## Computed minimum direct gaps for crystals of two elements

Using PBEsol as implemented in FLEUR, we computed the minimum direct gaps of 14 crystals of two elements. The table below summarizes these values. The crystal structures used here had been relaxed beforehand with a different method, HSE06. Unlike the other columns, the mean atomic mass comes from the formula rather than from the calculations.

| crystal | structure | minimum direct gap (eV) | mean atomic mass (u) |
|---|---|---|---|
| MgO2 | Pa-3 | 4.268 | 18.77 |
| SiO2 | P4_12_12 | 5.623 | 20.03 |
| SiO2 | rutile | 5.620 | 20.03 |
| BeS | P4_2/mnm | 3.766 | 20.54 |
| BP | zinc blende | 3.381 | 20.89 |
| CaO | rock salt | 3.925 | 28.04 |
| MgS | rock salt | 3.636 | 28.18 |
| ZnS | zinc blende | 1.940 | 48.72 |
| Ta2O5 | C2/m | 3.418 | 63.13 |
| La2O3 | P-3m1 | 3.851 | 65.16 |
| Sc2Se3 | C2/m | 0.913 | 65.37 |
| InP | zinc blende | 0.503 | 72.90 |
| TlCl | rock salt | 2.400 | 119.91 |
| Au2S | Pn-3m | 2.009 | 142.00 |

The minimum direct gap ranges from 0.503 eV for InP up to 5.623 eV for SiO2 (P4_12_12). In general, the minimum direct gap is smaller where the mean atomic mass is higher, although the trend is not strict. The trend does not hold for La2O3 and BP. Although the mean atomic mass of La2O3, 65.16 u, is higher than that of BP, 20.89 u, its minimum direct gap is larger, at 3.851 eV against 3.381 eV. Another case that runs against the trend involves CaO and BeS. Although the mean atomic mass of CaO is higher (28.04 u versus 20.54 u), its minimum direct gap (3.925 eV) is larger than that of BeS (3.766 eV). For the 6 crystals that contain oxygen, the mean minimum direct gap comes to 4.451 eV, against 2.318 eV for all others.